Calculated values (r2SCAN, VASP) of the density of states near the Fermi level and work function for 17 films with (010) faces follow. The crystal structures were relaxed beforehand with PBEsol.

| crystal | crystal structure | film | DOS within 0.2 eV of the Fermi level (states/eV per atom) | work function (eV) |
|---|---|---|---|---|
| Si5C3(010) | Cm | 4.8 Å | 0.1 | 4.787 |
| Al4RuMo(010) | Cmmm | 8.5 Å | 0.2 | 3.875 |
| Zr2Ti2CrN5(010) | Immm | 6.5 Å | 0.3 | 2.956 |
| NiSi2AsP2(010) | – | 11 Å, As at the surface | 0.4 | 5.389 |
| MoCS(010) | Cmc2_1 | 20.2 Å | 0.4 | 4.828 |
| Ni2SiGe(010) | P2_1/m | 5.1 Å | 0.4 | 4.671 |
| NiIrGe2(010) | P2_1/m | 5.4 Å | 0.4 | 4.795 |
| PdPtSi(010) | Amm2 | 3.7 Å | 0.5 | 4.846 |
| Ta2Nb2CN3(010) | C2/m | 6.0 Å | 0.5 | 4.077 |
| ZrHf3CN(010) | Amm2 | 15.1 Å | 0.6 | 3.462 |
| TiSi(010) | Cmmm | 6.2 Å | 0.7 | 3.575 |
| HfWO4(010) | Cmmm | 13.9 Å | 0.7 | 3.500 |
| Ti2SiGe(010) | P-6m2 | 5.2 Å | 0.7 | 3.890 |
| TaAgW3(010) | Cm | 6.8 Å | 0.8 | 4.817 |
| LaAu(010) | Cmcm | 11.4 Å | 0.9 | 2.744 |
| NiCu2Pt(010) | C2/m | 7.9 Å | 1.0 | 4.716 |
| VWSi4(010) | Cmmm | 3.9 Å | 1.1 | 4.433 |

Knowing the work function of a crystal in this table says little about its density of states near the Fermi level. Of all entries, NiSi2AsP2(010) has the largest work function, at 5.389 eV, and LaAu(010) the smallest, at 2.744 eV.